**Crystals of four elements: densities of states near the Fermi level**

Listed are 7 crystals of four elements together with their densities of states near the Fermi level. The values were calculated in VASP with PBEsol+U. Relaxation of the crystal structures had been carried out beforehand with PBE. While the other quantities are calculated, the mean atomic mass is fixed by the chemical formula.

<table>
<tr><th>crystal</th><th>structure</th><th>DOS within 0.2 eV of the Fermi level (states/eV per atom)</th><th>mean atomic mass (u)</th></tr>
<tr><td>MgCd2GeO4</td><td>P3m1</td><td>0.113</td><td>48.2</td></tr>
<tr><td>MgCd2CuO4</td><td>P3m1</td><td>0.198</td><td>47.1</td></tr>
<tr><td>Al2SnPbO6</td><td>P4/mmm</td><td>0.238</td><td>47.6</td></tr>
<tr><td>Na2ReMoO6</td><td>R-3</td><td>0.277</td><td>42.4</td></tr>
<tr><td>KBaAl2Au2</td><td>Cm</td><td>0.407</td><td>104.1</td></tr>
<tr><td>Li2ReMoO6</td><td>R-3</td><td>0.436</td><td>39.2</td></tr>
<tr><td>KGdIr2S6</td><td>P4/mmm</td><td>0.788</td><td>77.3</td></tr>
</table>

The mean atomic mass does not appear to follow the density of states near the Fermi level in any systematic way for the crystals listed here. Of all entries, the density of states near the Fermi level is highest for KGdIr2S6 and lowest for MgCd2GeO4, the values being 0.788 states/eV per atom and 0.113 states/eV per atom respectively.